Here we look at 9 single layers. For each one, the effective electron mass and effective hole mass were calculated with PBE, using GPAW 26.7.0. Note for beginners: the structures were not relaxed with the same method. That step was done beforehand with rev-vdW-DF2.

| crystal | electron mass (mₑ) | hole mass (mₑ) |
|---|---|---|
| Ge2Sn2Se3S | 0.21 | 0.241 |
| B2SeC | 0.44 | 0.253 |
| Ge2SeS | 0.28 | 0.295 |
| ScGe2SbSe5 | 0.36 | 0.301 |
| GeSnSeS | 0.54 | 0.348 |
| WTe2 | 0.32 | 0.418 |
| BN | 0.82 | 0.628 |
| MoTe2 | 0.58 | 0.700 |
| ZnPtO2 | 0.16 | 1.288 |

There is no clear link between the effective electron mass and the effective hole mass among these crystals.